We calculated the mean nearest-neighbour distance and formation energy of 15 crystals of two elements with MACE-MPA-0, using MACE. The results are collected in the table.

```
crystal	mean nearest-neighbour distance (Å)	formation energy (eV/atom)
TiO2 (P3_121)	1.8276	-3.18
YB2 (P6/mmm)	2.1586	-0.58
RhGe (Pnma)	2.4917	-0.57
NbIr3 (P6_3/mmc)	2.7555	-0.56
In3Pt2 (P-3m1)	2.7564	-0.49
InRh (CsCl type)	2.8042	-0.45
Ti3Sn (Cmcm)	2.9004	-0.31
Zr2Fe (I4/mcm)	2.7136	-0.14
InAu (CsCl type)	3.0193	-0.12
NbMo (I4_1/amd)	2.7930	-0.07
Al3Cu (P-3m1)	2.6623	-0.04
SiGe7 (Amm2)	2.4400	0.00
VCu3 (P4/mmm)	2.5162	0.07
AuO2 (Fd-3m)	2.1290	0.09
TiCd (CsCl type)	2.9085	0.09
```

The mean formation energy was -1.13 eV/atom among the 3 crystals that contain titanium and -0.24 eV/atom among the rest. We found no clear connection between the formation energy and the mean nearest-neighbour distance of these crystals.